The table lists 11 crystals of space group Fm-3m that contain fluorine with their band gap and effective electron mass, all calculated with r2SCAN in GPAW 26.7.0.

<table>
<tr><th>crystal</th><th>band gap (eV)</th><th>electron mass (mₑ)</th></tr>
<tr><td>Cs2InAgF6</td><td>2.664</td><td>0.448</td></tr>
<tr><td>Rb2InAgF6</td><td>2.279</td><td>0.466</td></tr>
<tr><td>Cs2NaAlF6</td><td>8.044</td><td>0.470</td></tr>
<tr><td>Rb2NaAlF6</td><td>8.187</td><td>0.491</td></tr>
<tr><td>K2InAgF6</td><td>2.060</td><td>0.491</td></tr>
<tr><td>Rb2NaYF6</td><td>7.594</td><td>0.508</td></tr>
<tr><td>Na2InAgF6</td><td>1.401</td><td>0.510</td></tr>
<tr><td>Cs2SiF6</td><td>8.115</td><td>0.517</td></tr>
<tr><td>Na3ScF6</td><td>6.609</td><td>0.611</td></tr>
<tr><td>Cs2GeF6</td><td>7.251</td><td>0.615</td></tr>
<tr><td>Tl2SnF6</td><td>4.900</td><td>0.622</td></tr>
</table>

In this table the band gap and the effective electron mass show no clear relation. The 4 crystals that contain indium have a mean effective electron mass of 0.479 mₑ, the others one of 0.548 mₑ.